**Oxygen vacancies and their calculated maximum shift of a host atom, gap between filled and empty levels and outward shift of the neighbours**

This table reports calculated maximum shift of a host atom, gap between filled and empty levels and outward shift of the neighbours for 8 oxygen vacancies. The calculations were made with r2SCAN in the unnamed code.

| crystal | crystal structure | defect | max. shift of a host atom (Å) | gap between filled and empty levels (eV) | mean outward shift of neighbours (Å) |
|---|---|---|---|---|---|
| Mg6NiO8 | Fm-3m | O vacancy (6-fold site), cell of 59 atoms | 0.2 | 0.0 | 0.154 |
| Na2PbO2 | P2_12_12_1 | O vacancy (next to 5 Na and 1 Pb), cell of 39 atoms | 0.2 | 1.2 | 0.116 |
| Ba3MgTaNbO9 | P3m1 | O vacancy (next to 1 Mg and 1 Ta), cell of 29 atoms | 0.1 | 0.2 | 0.078 |
| Sr2ZnMoO6 | I4/m | O vacancy (6-fold site), cell of 29 atoms | 0.3 | 0.2 | 0.063 |
| TaAlO4 | Pbcn | O vacancy (next to 2 Al and 1 Ta), cell of 47 atoms | 0.1 | 1.2 | -0.034 |
| Si3SnO8 | C2/m | O vacancy (next to 2 Si and 1 Sn), cell of 47 atoms | 0.4 | 3.9 | -0.060 |
| Al2O3 | C2/m | O vacancy (site 2 of 3), cell of 59 atoms | 0.1 | 4.2 | -0.069 |
| InGaZnO4 | Imma | O vacancy (next to 2 Ga, 1 In and 1 Zn), cell of 27 atoms | 0.7 | 1.8 | -0.073 |

The O vacancy in Al2O3 has the largest gap between filled and empty levels in the table, at 4.2 eV, while the O vacancy in Mg6NiO8 has the smallest, at 0.0 eV. A larger gap between filled and empty levels usually goes with a smaller outward shift of the neighbours in this table. The O vacancy in Na2PbO2 does not fit this tendency: its gap between filled and empty levels is larger than that of the O vacancy in Sr2ZnMoO6 (1.2 eV against 0.2 eV), yet its outward shift of the neighbours is larger (0.116 Å against 0.063 Å).